## How crystals of four elements compare: effective hole mass and band gap

We calculated the effective hole mass and band gap of 6 crystals of four elements. The method was revPBE, and the program was Quantum ESPRESSO 7.5. The results fill the table below. These calculations start from structures that were already relaxed with PBE. Unlike the other values, the mean atomic mass is fixed by the formula alone.

```
crystal            mean atomic mass (u)  hole mass (mₑ)  band gap (eV)
Li2MgSi2O6 (R-3)                     17            2.82           3.59
Mg2Mn4SeS5 (P3m1)                    42            0.58           0.46
NaZr2BiO6 (C2/m)                     51            1.85           3.40
Y2ZrS2N2 (P-6m2)                     52            0.27           0.90
Lu2ZrS2N2 (P-6m2)                    76            0.27           0.99
TaPb2BiO6 (Fm-3m)                    90            0.35           0.83
```

Similar mean atomic mass does not mean similar effective hole mass. NaZr2BiO6 and Y2ZrS2N2 show this, with a mean atomic mass of 51 u and 52 u but an effective hole mass of 1.85 mₑ and 0.27 mₑ. As a rule, the effective hole mass goes down as the mean atomic mass goes up. It is a tendency, not a law. Not every crystal fits. TaPb2BiO6 has a higher mean atomic mass than Y2ZrS2N2, 90 u against 52 u. Yet its effective hole mass is larger, 0.35 mₑ against 0.27 mₑ. Group the crystals by whether they contain sulfur. The 3 that do have a mean effective hole mass of 0.37 mₑ. The others have 1.67 mₑ.